This table lists the cohesive energies of 14 crystals that contain lithium, as calculated with Hartree-Fock in VASP 6.6.1. r2SCAN was used beforehand to relax the crystal structures. The mean atomic mass is not a calculated result but follows from the formula.

\begin{tabular}{lrr}
\hline
crystal & cohesive energy (eV/atom) & mean atomic mass (u) \\
\hline
LiAlO2 (P4\_12\_12) & 4.086 & 16.5 \\
Li3As (Fm-3m) & 1.609 & 23.9 \\
Li9SbAs2 (Immm) & 1.573 & 27.8 \\
LiAlO2 (I-42d) & 4.051 & 16.5 \\
LiCSN (R3m) & 2.961 & 16.3 \\
LiGaO2 (R3m) & 2.851 & 27.2 \\
LiBS2 (I-42d) & 2.897 & 20.5 \\
Li3Al2GaO6 (Cm) & 3.448 & 20.0 \\
LiAlO2 (R-3m) & 3.993 & 16.5 \\
LiInTe2 (P3m1) & 1.539 & 94.2 \\
LiAlTe2 (P3m1) & 1.796 & 72.3 \\
LiAlS2 (I-42d) & 3.036 & 24.5 \\
Li3Sb (I4/mmm) & 1.519 & 35.6 \\
LiAlO2 (R3m) & 3.743 & 16.5 \\
\hline
\end{tabular}

In most cases, the crystals whose cohesive energy is higher have a lower mean atomic mass. Compared with LiCSN, LiAlO2 (P4_12_12) has the higher cohesive energy (4.086 eV/atom against 2.961 eV/atom), yet its mean atomic mass, at 16.5 u against 16.3 u, is higher. With almost equal cohesive energy (1.539 eV/atom for LiInTe2, 1.519 eV/atom for Li3Sb), the two still differ clearly in mean atomic mass: 94.2 u and 35.6 u.